Table of distance to the site's neighbours and change in volume per atom for point defects in crystals that contain germanium

The table lists the distance to the site's neighbours and change in volume per atom of 12 point defects in crystals that contain germanium, calculated with PBEsol in GPAW.

| crystal | crystal structure | defect | mean distance to neighbours (Å) | change in volume (%) |
|---|---|---|---|---|
| Ge | R-3 | C-doped, cell of 32 atoms | 2.076 | -3.358 |
| Si13Ge | Cm | B-doped, cell of 28 atoms | 2.060 | -3.323 |
| Si8Ge7C | Amm2 | 14.3% As | 2.400 | -0.313 |
| SiGe3 | C2/m | 8.33% Al | 2.480 | 0.526 |
| Si7Ge | I-42m | Al-doped, cell of 32 atoms | 2.436 | 0.812 |
| Si2Ge3Sn | C222 | Al-doped, cell of 24 atoms | 2.485 | 0.895 |
| Si2GeSnC2 | I-4m2 | Bi-doped, cell of 30 atoms | 2.275 | 1.475 |
| Si5GeSnC5 | Cm | Sb-doped, cell of 36 atoms | 2.110 | 2.227 |
| W4Si5Ge3 | Amm2 | Bi-doped, cell of 36 atoms | 2.761 | 2.784 |
| Si5Ge3 | P-43m | 10% In | 2.503 | 3.869 |
| W3MoSi4Ge4 | I4mm | 25% In | 2.765 | 5.005 |
| Si3Ge3N8 | Pm | 12.5% Se | 2.552 | 7.023 |

Si3Ge3N8 with 12.5% Se has the largest change in volume per atom in the table, 7.023 %, and C-doped Ge the smallest, -3.358 %. A larger distance to the site's neighbours mostly goes with a larger change in volume per atom in this table. Against this tendency, SiGe3 with 8.33% Al has a larger distance to the site's neighbours than Sb-doped Si5GeSnC5 (2.480 Å against 2.110 Å) and still a smaller change in volume per atom (0.526 % against 2.227 %).